Given: the density and volume per atom of 14 crystals that contain silicon, as calculated with PBE in VASP. The mean atomic mass is not a calculated result. It follows from the formula.

```
crystal          mean atomic mass (u)  density (g/cm³)  volume per atom (Å³)
V2SiN2 (P4/mmm)                    32              4.4                  12.0
Ta5Si (F-43m)                     155             13.8                  18.7
Ru2Si2N (P-3m1)                    54              7.9                  11.5
Si5P3 (Pm-3m)                      29              3.1                  15.6
Si5Ge2 (P4mm)                      41              3.9                  17.6
Si3F (P6_3/m)                      26              3.1                  14.0
Si2Ge3 (I-4)                       55              4.1                  22.3
Nd3Si2I (R3m)                     103              5.1                  33.4
La2SiF (P4/nmm)                    81              4.3                  31.4
Si2Ge3 (P3m1)                      55              5.1                  17.7
Zr2SiC2 (P1)                       47              4.9                  15.8
Si7N (P6mm)                        26              2.0                  21.8
Si2Sn5 (P6/mmm)                    93              3.2                  48.0
Si2C (Pnnm)                        23              3.2                  11.7
```

As a tendency, the volume per atom is larger where the mean atomic mass is higher. An exception: Ru2Si2N has a higher mean atomic mass than Si7N (54 u against 26 u), and still its volume per atom of 11.5 Å³ is smaller than that of Si7N, 21.8 Å³. At 48.0 Å³, the volume per atom of Si2Sn5 is the largest. At 11.5 Å³, that of Ru2Si2N is the smallest. PBE usually overestimates volumes slightly. The densities are then slightly too low.